Below are the band gap, volume per atom and effective hole mass of 12 crystals of three elements. All values were calculated with PBEsol using the unnamed code.

```
crystal	structure	band gap (eV)	volume per atom (Å³)	hole mass (mₑ)
Al5InSb6	Pmm2	1.0	29.996	0.166
Ag8S3O	F-43m	1.1	23.168	0.502
AlGa5As6	R3	0.6	22.677	0.113
Ag3PS4	Pmn2_1	1.0	20.643	0.760
CeSO	half-Heusler	1.2	18.163	1.179
CrAg2O4	Cmcm	0.9	13.444	1.124
InAlN2	R3m	0.8	12.885	0.334
Mg3CdO4	Pm	1.7	12.881	1.161
MgCN2	R-3m	3.7	10.859	1.176
Zr4GeO10	R-3m	2.3	10.496	1.273
ScTaO4	P-4m2	2.6	10.386	1.230
ScAl3O6	Cm	4.3	9.625	2.148
```

With 2.148 mₑ, ScAl3O6 has the largest effective hole mass listed, while AlGa5As6 has the smallest at 0.113 mₑ. As a rule, a larger effective hole mass goes with a larger band gap in this table, though not in every case.

CrAg2O4 and Ag8S3O go against this tendency. The effective hole mass of CrAg2O4 is larger (1.124 mₑ against 0.502 mₑ), but its band gap is smaller (0.9 eV against 1.1 eV). A further exception is Zr4GeO10: its effective hole mass of 1.273 mₑ is larger than the 1.176 mₑ of MgCN2, yet its band gap, 2.3 eV, is smaller than that of MgCN2 (3.7 eV). A mean effective hole mass of 1.231 mₑ is found for the 7 crystals that contain oxygen, against 0.510 mₑ for the others.